**Mean nearest-neighbour distance and band gap computed for crystals that contain arsenic**

Calculations with RPBE in the unnamed code give the mean nearest-neighbour distance and band gap of the 6 crystals that contain arsenic shown in the table.

| crystal | structure | mean nearest-neighbour distance (Å) | band gap (eV) |
|---|---|---|---|
| ZrCoAs | P4_2/mmc | 2.595 | 0.00 |
| ZrCoAs | P-42m | 2.570 | 0.00 |
| LaAs | rock salt | 3.124 | 0.00 |
| ZrCoAs | half-Heusler | 2.545 | 1.21 |
| AlAs | zinc blende | 2.499 | 1.62 |
| AlAs | wurtzite | 2.497 | 1.71 |

At one end of the mean nearest-neighbour distance range stands LaAs with 3.124 Å. At the other end stands AlAs (wurtzite) with 2.497 Å. The mean nearest-neighbour distance and the band gap tend to run in opposite directions: where the mean nearest-neighbour distance is larger, the band gap is usually smaller. Although the mean nearest-neighbour distance of ZrCoAs (P-42m) (2.570 Å) nearly equals that of ZrCoAs (half-Heusler) (2.545 Å), the band gap differs clearly, 0.00 eV for ZrCoAs (P-42m) and 1.21 eV for ZrCoAs (half-Heusler).